Data on crystals that contain magnesium: elastic constant C13 and shear modulus

Listed here are 11 crystals that contain magnesium with their elastic constant C13 and shear modulus, all calculated with PBEsol using the unnamed plane-wave code.

```
crystal,structure,C13 (GPa),shear modulus (GPa)
Mg2BrCl3,P-6m2,12,9.10
MgZnTe2,R3m,27,16.07
Mg2Zn2Te3Se,R3m,29,16.40
MgZnCd2Te4,I-4,36,15.18
MgZn4Te5,I-4m2,38,20.25
MgB2,P6/mmm,43,119.08
Mg2GeO4,I-42d,47,34.38
Mg2GeO4,P-3m1,61,62.74
MgBi2O6,P4_2/mnm,99,63.58
MgSiO3,R3c,115,147.75
MgZn4O5,I-4,126,40.47
```

Where the shear modulus is higher, the elastic constant C13 is generally higher too. The tendency does not hold for MgB2 and MgZn4O5. Here the crystal with the higher shear modulus, MgB2 (119.08 GPa against 40.47 GPa), has the lower elastic constant C13 (43 GPa against 126 GPa). Of the crystals listed, MgSiO3 has the highest shear modulus (147.75 GPa) and Mg2BrCl3 the lowest shear modulus (9.10 GPa).